**Calculated density of states near the Fermi level and Fermi velocity for crystals of two elements**

Listed here are 17 crystals of two elements together with their density of states near the Fermi level and Fermi velocity, which were obtained from PBEsol calculations in FLEUR MaX-R8.1. All crystal structures were relaxed beforehand with r2SCAN. No calculation is involved in the mean atomic mass, which follows from the composition given by the formula.

| crystal | structure | DOS within 0.2 eV of the Fermi level (states/eV per atom) | mean Fermi velocity (×10⁵ m/s) | mean atomic mass (u) |
|---|---|---|---|---|
| Al2Cu | P4/mmm | 0.293 | 10.2 | 39.17 |
| GaP | rock salt | 0.537 | 8.3 | 50.35 |
| CoSi2 | fluorite | 0.339 | 7.5 | 38.37 |
| ZnNi | P4/mmm | 0.304 | 7.0 | 62.04 |
| WMo | Cmme | 0.551 | 7.0 | 139.90 |
| WS | WC type | 0.842 | 5.7 | 107.95 |
| LaMg3 | Fm-3m | 0.538 | 5.3 | 52.96 |
| HfBe2 | P6/mmm | 0.542 | 4.9 | 65.50 |
| ZrAu | P4/nmm | 0.541 | 4.7 | 144.10 |
| TiMo | Cmmm | 1.185 | 4.5 | 71.91 |
| LaI | NiAs type | 0.595 | 3.5 | 132.91 |
| TiCu3 | Fm-3m | 0.742 | 3.3 | 59.63 |
| MnCo | WC type | 1.310 | 3.2 | 56.94 |
| TaCu | P4/nmm | 0.919 | 3.1 | 122.25 |
| NbP | WC type | 0.307 | 3.0 | 61.94 |
| TiCu3 | Cu3Au type | 1.475 | 2.3 | 59.63 |
| Ti3In | P4/mmm | 1.550 | 2.1 | 64.61 |

There is a general tendency for the Fermi velocity to be lower where the density of states near the Fermi level is higher. Compared with NbP, WS has a higher density of states near the Fermi level (0.842 states/eV per atom vs. 0.307 states/eV per atom) and still a higher Fermi velocity (5.7 ×10⁵ m/s vs. 3.0 ×10⁵ m/s), contrary to the trend. The crystals GaP and ZrAu have almost the same density of states near the Fermi level, 0.537 states/eV per atom and 0.541 states/eV per atom, but clearly different values of Fermi velocity, 8.3 ×10⁵ m/s and 4.7 ×10⁵ m/s.